Calculated densities of states near the Fermi level for crystals that contain palladium

The table lists the densities of states near the Fermi level of 19 crystals that contain palladium, as calculated with LDA in Elk. Relaxation of the crystal structures had been carried out with PBEsol in advance. Mean atomic masses are taken from the chemical formula and are not results of the calculations.

```
crystal      structure  DOS within 0.2 eV of the Fermi level (states/eV per atom)  mean atomic mass (u)
Au2PdSn        Heusler                                                      0.498                   155
Pd2Pt2SiGe       P-6m2                                                      0.572                   117
PdRuSi2         P4/mmm                                                      0.432                    66
LaPd3       Cu3Au type                                                      0.237                   115
Pd2Pt2GeSn        Pmmm                                                      0.273                   132
LiPd         CsCl type                                                      0.356                    57
LiMgPdSn         F-43m                                                      0.268                    64
CuAgPdSn         F-43m                                                      0.326                    99
AgPd3             Cmmm                                                      1.143                   107
Li2InPd          F-43m                                                      0.371                    59
Pd2Pt2SiGe        Pmmm                                                      0.305                   117
PdRh            P4/mmm                                                      1.744                   105
ScPd3       Cu3Au type                                                      0.656                    91
Ni2Pd2SiGe       P-6m2                                                      0.560                    72
AuPd3             Cmmm                                                      1.490                   129
Fe3Pd       Cu3Au type                                                      1.229                    68
MgZnPd2        Heusler                                                      0.429                    76
Pd3Si2           P-6m2                                                      0.472                    75
PdSi             P2_13                                                      0.324                    67
```

- For these crystals, the mean atomic mass shows no clear dependence on the density of states near the Fermi level.
- Pd2Pt2GeSn and LiMgPdSn have nearly the same density of states near the Fermi level (0.273 states/eV per atom and 0.268 states/eV per atom), but their mean atomic mass differs clearly (132 u and 64 u).
- PdRh has the highest density of states near the Fermi level of the table, 1.744 states/eV per atom, and LaPd3 the lowest, 0.237 states/eV per atom.